Table of mean nearest-neighbour distance and band gap for crystals that contain sodium

The mean nearest-neighbour distance and band gap below were calculated for 8 crystals that contain sodium with r2SCAN, using GPAW 26.7.0. The mean atomic mass follows from the formula alone and was not calculated.

\begin{tabular}{lrrr}
\hline
crystal & mean nearest-neighbour distance (Å) & band gap (eV) & mean atomic mass (u) \\
\hline
NaTlSe2 (R-3m) & 2.90 & 0.45 & 96.33 \\
NaN3 (R-3m) & 1.50 & 4.50 & 16.25 \\
KNa3H4 (Pm-3m) & 2.53 & 3.49 & 14.01 \\
Na3NbS4 (P-43m) & 2.49 & 3.20 & 36.26 \\
NaLaTi2O6 (I-42m) & 2.07 & 2.49 & 35.36 \\
Cs5Rb6NaO12 (Pmm2) & 2.16 & 1.69 & 58.01 \\
NaY2FeO6 (R-3) & 1.97 & 1.43 & 35.26 \\
NaAu3 (Fm-3m) & 2.88 & 0.00 & 153.47 \\
\hline
\end{tabular}

Of all entries, NaN3 has the largest band gap (4.50 eV) and NaAu3 the smallest band gap (0.00 eV). On the whole, the band gap is smaller where the mean atomic mass is higher. One exception is Na3NbS4 compared with NaY2FeO6: a higher mean atomic mass (36.26 u against 35.26 u), but a larger band gap (3.20 eV against 1.43 eV).